**Computed longitudinal speed of sound and bulk modulus for a set of crystals of space group Pmmm that contain nickel**

Here we look at 11 crystals of space group Pmmm that contain nickel. Their longitudinal speed of sound and bulk modulus, as listed below, are results of calculations with PET-OMat-S, performed in UPET 0.3.1.

```
crystal     longitudinal speed of sound (km/s)  bulk modulus (GPa)
Cr3NiC4                                  8.251               283.5
NiCuRu2                                  5.593               226.4
VNi4Mo                                   6.099               209.8
MnFeNi5Pt                                5.359               178.8
Fe2CoNi5                                 5.870               174.7
FeCo2Ni                                  5.543               173.5
AlCo2Ni                                  5.927               169.0
CoNiPd2                                  4.986               157.7
Mn2FeNi5                                 5.247               135.3
Al4NiCu2Ag                               5.184               118.2
Mn2Al4NiHg                               5.104               117.2
```

In most cases, a crystal whose bulk modulus is higher also has a longitudinal speed of sound that is higher. The trend does not hold for MnFeNi5Pt and AlCo2Ni. Although the bulk modulus of MnFeNi5Pt is higher (178.8 GPa compared with 169.0 GPa), its longitudinal speed of sound of 5.359 km/s is lower than the 5.927 km/s of AlCo2Ni. Of the crystals in the table, 3 contain aluminium. Their mean bulk modulus is 134.8 GPa, whereas the remaining crystals have a mean of 192.5 GPa.